Calculated formation energy, volume per atom and density of crystals of space group Amm2

This entry gives the calculated formation energy, volume per atom and density for 13 crystals of space group Amm2, obtained with PBE in the unnamed plane-wave code. The mean atomic mass listed here derives from the formula and needs no calculation.

| crystal | formation energy (eV/atom) | mean atomic mass (u) | volume per atom (Å³) | density (g/cm³) |
|---|---|---|---|---|
| Au4SnPbP4 | −0.16 | 123.77 | 21.4 | 9.61 |
| AlIn3P2N2 | −0.07 | 57.68 | 19.2 | 4.98 |
| ZrHf3As3C | −0.91 | 107.93 | 18.3 | 9.82 |
| Ti2Pb2SO5 | −2.07 | 62.22 | 16.0 | 6.46 |
| Ba2Sr2RuMoO8 | −2.32 | 55.35 | 14.9 | 6.19 |
| CsLaZrHfO6 | −3.13 | 63.75 | 14.8 | 7.13 |
| KYZr2O6 | −3.12 | 40.64 | 14.4 | 4.68 |
| WSnO5 | −1.76 | 54.65 | 14.4 | 6.30 |
| ScNbPb2O6 | −2.29 | 64.83 | 14.4 | 7.49 |
| LaNiC2 | −0.32 | 55.41 | 14.0 | 6.57 |
| RbLuTi2O6 | −2.89 | 45.22 | 12.5 | 5.98 |
| KLuTi2O6 | −2.93 | 40.58 | 12.2 | 5.54 |
| Hf3TiO8 | −3.26 | 59.28 | 11.1 | 8.84 |

ZrHf3As3C shows the highest density in the table, at 9.82 g/cm³, while KYZr2O6 shows the lowest density, at 4.68 g/cm³. The density and the mean atomic mass mostly rise together: a higher density usually comes with a higher mean atomic mass. Compared with AlIn3P2N2, WSnO5 has a higher density (6.30 g/cm³ against 4.98 g/cm³) and still a mean atomic mass that is lower (54.65 u against 57.68 u). AlIn3P2N2 has the heavier atoms, yet WSnO5 has the higher density. The reason is the larger volume per atom of AlIn3P2N2, 19.2 Å³ compared with 14.4 Å³. The 3 crystals that contain hafnium have a mean density of 8.60 g/cm³, the others a mean of 6.38 g/cm³.

PBE usually gives volumes slightly larger than measured, and so densities slightly too low.